For 9 films that contain lead we ran PBEsol calculations in VASP. The table shows the resulting band gap and mean nearest-neighbour distance.

| crystal | crystal structure | film | band gap (eV) | mean nearest-neighbour distance (Å) |
|---|---|---|---|---|
| PbF2(111) | fluorite | 10.2 Å | 4.143 | 2.482 |
| Pb2SeS(11-20) | R-3m | 4.2 Å | 1.636 | 2.727 |
| Pb4Te2SeS(010) | C2/m | 8.8 Å | 0.953 | 2.858 |
| SnPbSe2(11-20) | R-3m | 8.5 Å | 0.780 | 2.786 |
| PbSe(001) | – | 9 Å, Pb at the surface | 0.766 | 2.955 |
| PbS(001) | rock salt | 14.6 Å | 0.651 | 2.825 |
| Rb2SnPbTe4(100) | – | 7 Å, Rb at the surface | 0.000 | 3.098 |
| SnPb4Te5(11-20) | R-3m | 6.8 Å | 0.000 | 3.107 |
| PdPb2(101) | I4/mcm | 8.9 Å | 0.000 | 2.831 |

If you compare pairs of crystals, the one with the larger mean nearest-neighbour distance mostly has the smaller band gap. An example that breaks the pattern: Pb4Te2SeS(010) (mean nearest-neighbour distance 2.858 Å, band gap 0.953 eV) and PbS(001) (mean nearest-neighbour distance 2.825 Å, band gap 0.651 eV). Although the mean nearest-neighbour distance of Pb4Te2SeS(010) is larger, its band gap is larger.